## Table of ionisation energy, minimum direct gap and electron affinity for films that contain gallium

The following 17 films that contain gallium are shown with ionisation energy, minimum direct gap and electron affinity. The calculations used WC and were run in SIESTA. The structures were not relaxed with the method used here. They were relaxed with PBE first.

| crystal | crystal structure | film | ionisation energy (eV) | minimum direct gap (eV) | electron affinity (eV) |
|---|---|---|---|---|---|
| GaInO3(0001) | R-3 | 14.3 Å | 6.1 | 1.533 | 4.642 |
| AlGaO3(0001) | R-3 | 4.5 Å | 6.0 | 2.820 | 3.186 |
| Ga3AlN4(010) | Cm | 6.4 Å | 5.9 | 2.010 | 3.870 |
| Al2Ga2AsP3(010) | Cm | 3.9 Å | 5.7 | 2.115 | 3.652 |
| Al2Ga3P5(11-20) | R3m | 3.9 Å | 5.6 | 2.152 | 3.622 |
| AlGa2N3(11-20) | P3m1 | 4.8 Å | 5.4 | 1.363 | 4.086 |
| AlGa2P3(11-20) | P3m1 | 7.8 Å | 5.4 | 1.519 | 4.108 |
| GaAlP2(11-20) | R3m | 11.7 Å | 5.4 | 1.587 | 4.238 |
| AlGaInP3(010) | Cm | 6.0 Å | 5.4 | 0.831 | 4.746 |
| GaIn2As2N(100) | Imm2 | 3.9 Å | 5.3 | 1.674 | 3.802 |
| Ga2AsP(11-20) | R3m | 6.0 Å | 5.2 | 0.612 | 4.801 |
| Ga2InAs3(11-20) | P3m1 | 4.2 Å | 5.2 | 1.824 | 3.559 |
| Ga4InAs5(100) | Imm2 | 8.3 Å | 4.9 | 1.134 | 3.782 |
| YSc3Ga2In3N9(010) | – | 7 Å, Ga at the surface | 4.6 | 0.497 | 4.267 |
| Ga5Sb4As(100) | Imm2 | 8.7 Å | 4.5 | 0.824 | 3.872 |
| GaIn4Bi5(100) | I-4m2 | 4.8 Å | 4.3 | 0.631 | 3.685 |
| SrGa2H2(11-20) | P-3m1 | 4.4 Å | 3.3 | 0.439 | 3.016 |

AlGaO3(0001) has the largest minimum direct gap in the table, 2.820 eV. SrGa2H2(11-20) has the smallest minimum direct gap, 0.439 eV. In general, the larger the minimum direct gap, the higher the ionisation energy. Compare Al2Ga3P5(11-20) and GaInO3(0001). The minimum direct gap is larger for Al2Ga3P5(11-20) (2.152 eV) than for GaInO3(0001) (1.533 eV). The ionisation energy is lower for Al2Ga3P5(11-20) (5.6 eV) than for GaInO3(0001) (6.1 eV). The 8 crystals that contain aluminium have a mean minimum direct gap of 1.800 eV. The rest average 1.019 eV.